Calculations with MACE-MPA-0+D3(BJ) in MACE 0.3.16 supplied the bulk modulus and longitudinal speed of sound for the 9 crystals that contain silver listed here. A calculation of this type cannot establish that a crystal can be made, and some of those considered here are so far known only from theory.

```
crystal            bulk modulus (GPa)  longitudinal speed of sound (km/s)
AgBiPI (R3m)                     42.1                                2.67
LiAgS (Cmcm)                     29.9                                3.20
InAgSe2 (P-4m2)                  47.1                                3.21
CuAgCl2 (P4/mmm)                 55.1                                3.51
LiGa2AgSe4 (I-4)                 45.4                                3.63
InAgPt3O8 (R3m)                 119.7                                4.16
Al5AgSe8 (F-43m)                 76.6                                4.65
CaAgPO4 (Cmcm)                   97.0                                5.81
Sc2AlAg3O6 (C2/m)               139.1                                6.07
```

The spread in bulk modulus is bounded by LiAgS, at 29.9 GPa, and Sc2AlAg3O6, at 139.1 GPa. Crystals with a higher bulk modulus tend, on the whole, to have a higher longitudinal speed of sound as well. The trend fails for AgBiPI against LiAgS: AgBiPI leads in bulk modulus (42.1 GPa against 29.9 GPa), but its longitudinal speed of sound is lower (2.67 km/s against 3.20 km/s). Those 3 crystals that contain oxygen average 118.6 GPa in bulk modulus, while the remaining ones average 49.4 GPa.